### Elastic constant C13, elastic constant C44 and minimum optical phonon frequency of crystals of space group P3m1

Each row is one of 10 crystals of space group P3m1. The columns give the elastic constant C13, elastic constant C44 and minimum optical phonon frequency. These were calculated in UPET 0.3.1 with PET-OMAD-S.

| crystal | C13 (GPa) | C44 (GPa) | min. optical phonon at Γ (cm⁻¹) |
|---|---|---|---|
| ScAl4GaN6 | 108.2 | 71.16 | 86.27 |
| YAlO3 | 65.3 | 48.31 | 133.39 |
| Pb3TeSeS | 40.1 | 42.86 | 40.57 |
| YGaBiN3 | 81.1 | 39.29 | 44.24 |
| AlGa3SbAs3 | 28.9 | 27.81 | 40.54 |
| Zn7CdTe2S6 | 39.6 | 22.02 | 23.56 |
| Ga2In4Sb5P | 25.3 | 18.64 | 23.19 |
| CdAu3Pb | 68.1 | 17.59 | 44.69 |
| Mg3Zn3TeS5 | 38.1 | 16.51 | 27.82 |
| TlAu3IN | 14.3 | 7.28 | 23.92 |

The minimum optical phonon frequency and the elastic constant C13 tend to rise together. A higher minimum optical phonon frequency mostly goes with a higher elastic constant C13. YAlO3 is an exception. Its minimum optical phonon frequency is higher than that of YGaBiN3 (133.39 cm⁻¹ against 44.24 cm⁻¹). But its elastic constant C13 is lower: 65.3 GPa against 81.1 GPa. The trend likewise fails for AlGa3SbAs3 and Zn7CdTe2S6. With 40.54 cm⁻¹, AlGa3SbAs3 has a higher minimum optical phonon frequency than Zn7CdTe2S6 at 23.56 cm⁻¹. But AlGa3SbAs3 has a lower elastic constant C13: 28.9 GPa against 39.6 GPa. The largest value of the minimum optical phonon frequency is 133.39 cm⁻¹, for YAlO3. The smallest is 23.19 cm⁻¹, for Ga2In4Sb5P. Split the table into the 3 crystals that contain aluminium and the rest. The mean minimum optical phonon frequency is 86.73 cm⁻¹ for the first group and 32.57 cm⁻¹ for the second.